For 12 crystals with the half-Heusler structure, the effective hole mass, elastic constant C12 and Young's modulus were calculated with PBEsol using Quantum ESPRESSO 7.5, and the results are collected in the table below.

| crystal | hole mass (mₑ) | C12 (GPa) | Young's modulus (GPa) |
|---|---|---|---|
| ScPdP | 0.2 | 114.4 | 118.12 |
| TiInAu | 1.0 | 96.5 | 122.65 |
| NbRhPb | 0.4 | 122.3 | 147.66 |
| TaRuBi | 0.7 | 129.1 | 155.91 |
| ZrRhAs | 0.4 | 130.1 | 168.42 |
| TiIrAs | 0.4 | 153.9 | 175.37 |
| TiIrSb | 0.6 | 133.0 | 178.08 |
| HfPtSi | 0.4 | 139.0 | 185.86 |
| ZrIrSb | 0.4 | 118.2 | 194.12 |
| TaRuP | 0.6 | 190.3 | 194.21 |
| HfIrSb | 0.3 | 122.9 | 197.13 |
| LiAlC | 0.4 | 16.4 | 312.31 |

In this table, the Young's modulus and the elastic constant C12 show no clear relationship. Of the crystals listed, TaRuP has the highest elastic constant C12 (190.3 GPa) and LiAlC the lowest (16.4 GPa).